For 14 crystals of space group P3m1, the table gives the mean nearest-neighbour distance, elastic constant C33 and elastic constant C12 as calculated with PET-OMAD-S in UPET 0.3.1.

| crystal | mean nearest-neighbour distance (Å) | C33 (GPa) | C12 (GPa) |
|---|---|---|---|
| ScBN2 | 1.69 | 366.6 | 1089.3 |
| TaWCO | 2.03 | 481.2 | 176.3 |
| GaInAs2N4 | 2.01 | 181.9 | 161.6 |
| LuYO3 | 2.25 | 202.3 | 130.5 |
| CdCu3Se2S2 | 2.29 | 120.7 | 64.7 |
| Ga3InB2P6 | 2.18 | 232.6 | 59.3 |
| InAuSb2 | 2.70 | 83.2 | 47.1 |
| ZnCd2SeS2 | 2.44 | 110.3 | 44.1 |
| ZnCd3TeSe3 | 2.59 | 87.8 | 42.1 |
| Mg3ZnSe4 | 2.52 | 81.3 | 40.9 |
| Si2Ge4SnPb | 2.48 | 118.1 | 39.3 |
| In2SbAs | 2.69 | 87.7 | 34.5 |
| Al2InSb2As | 2.62 | 102.0 | 32.6 |
| BePbSeS | 2.32 | 61.5 | 27.0 |

The table shows a tendency for elastic constant C33 and elastic constant C12 to rise together. The tendency does not hold for Si2Ge4SnPb and InAuSb2. With 118.1 GPa against 83.2 GPa, Si2Ge4SnPb has the higher elastic constant C33, yet its elastic constant C12 (39.3 GPa) is lower than that of InAuSb2 (47.1 GPa). Averaging the elastic constant C33 gives 92.3 GPa over the 5 crystals that contain selenium and 206.2 GPa over the others. At the top of the range for elastic constant C33 stands TaWCO with 481.2 GPa. At the bottom stands BePbSeS with 61.5 GPa.